## Crystals that contain sodium: Debye temperature and volume per atom

Using MACE-MPA-0+D3(BJ) in MACE, I worked out the Debye temperature and volume per atom for 16 crystals that contain sodium, and these calculated values make up the table below.

| crystal | structure | elastic Debye temperature (K) | volume per atom (Å³) |
|---|---|---|---|
| Na2TaNbO6 | Fm-3m | 611.07 | 12.6 |
| NaLiTa2O6 | Fm-3m | 565.69 | 12.4 |
| Na2ZnSnO4 | P-1 | 492.79 | 11.6 |
| NaLiTa2O6 | R3 | 489.24 | 11.4 |
| NaLiN2O6 | R-3 | 444.54 | 11.2 |
| KNa5Sb2O8 | P2 | 427.34 | 12.9 |
| NaLiY2S4 | P1 | 396.96 | 20.6 |
| K5NaSb2O8 | P2 | 347.60 | 16.1 |
| NaAgO | P4/mmm | 332.28 | 15.4 |
| NaLi2Sb | P6_3mc | 304.65 | 21.5 |
| Na3AsS4 | I-43m | 253.57 | 20.7 |
| NaTeHO4 | P2_1/c | 240.99 | 13.8 |
| NaAgCl2 | P4/mmm | 214.20 | 21.4 |
| Na2InAgO2 | I4mm | 171.27 | 16.7 |
| NaLiIn2Se4 | I-4 | 169.36 | 27.8 |
| NaAl2AgSe4 | I-4 | 163.96 | 24.9 |

Looking at the Debye temperature, the two ends of the range are Na2TaNbO6 at 611.07 K and NaAl2AgSe4 at 163.96 K. The data suggest that the volume per atom tends to decrease as the Debye temperature increases, even if not every crystal follows this. One exception concerns Na2TaNbO6 and NaLiN2O6. The Debye temperature is higher for Na2TaNbO6 (611.07 K) than for NaLiN2O6 (444.54 K), while the volume per atom of Na2TaNbO6, at 12.6 Å³, is larger than that of NaLiN2O6, at 11.2 Å³. Although the Debye temperature of Na2InAgO2 (171.27 K) is very close to that of NaLiIn2Se4 (169.36 K), the volume per atom is quite different: 16.7 Å³ against 27.8 Å³.